**Data set on point defects in crystals that contain niobium: maximum atomic spin moment, distance to the site's neighbours, gap between filled and empty levels and change in volume per atom**

Listed below are 9 point defects in crystals that contain niobium and their maximum atomic spin moment, distance to the site's neighbours, gap between filled and empty levels and change in volume per atom, each computed in the unnamed plane-wave code with PBEsol.

```
crystal     crystal structure                      defect  max. spin moment of an atom (μB)  mean distance to neighbours (Å)  gap between filled and empty levels (eV)  change in volume (%)
NbAlO4                   Pbcn  Zn-doped, cell of 48 atoms                              0.07                            2.031                                      0.00                 1.175
NbVO5                      Cc                       10% N                              0.51                            1.828                                      0.47                 0.996
Cs2NbCuSe4               Fddd                      25% Zn                              0.27                            2.437                                      0.05                 0.989
NbGaO4                   C2/m                    16.7% Zn                              0.20                            2.046                                      0.14                 0.598
YNbO4                    C2/c                     6.25% N                              0.49                            1.962                                      0.47                 0.588
LiNbO3                    R3c                    7.14% Te                              0.14                            2.045                                      0.11                 0.304
LaNbO4                 I4_1/a  Re-doped, cell of 48 atoms                              0.87                            1.851                                      0.53                -0.026
Nb2O5                    C2/c  Pt-doped, cell of 28 atoms                              0.28                            1.966                                      0.00                -1.112
NbTl3S4                 I-43m                    8.33% Hg                              0.28                            2.903                                      0.07                -1.423
```

In general, the maximum atomic spin moment is larger where the gap between filled and empty levels is larger. A counterexample is LiNbO3 with 7.14% Te, whose gap between filled and empty levels (0.11 eV) is larger than that of Pt-doped Nb2O5 (0.00 eV) but whose maximum atomic spin moment (0.14 μB) is smaller than the value for Pt-doped Nb2O5 (0.28 μB). For NbGaO4 with 16.7% Zn and NbTl3S4 with 8.33% Hg, the tendency is not followed either. NbGaO4 with 16.7% Zn is found to have the larger gap between filled and empty levels of the two (0.14 eV and 0.07 eV, respectively), whereas the maximum atomic spin moment calculated for NbGaO4 with 16.7% Zn (0.20 μB) is smaller than that calculated for NbTl3S4 with 8.33% Hg (0.28 μB). The smallest maximum atomic spin moment was calculated for Zn-doped NbAlO4, 0.07 μB, whereas Re-doped LaNbO4 reaches the largest maximum atomic spin moment in the set, 0.87 μB.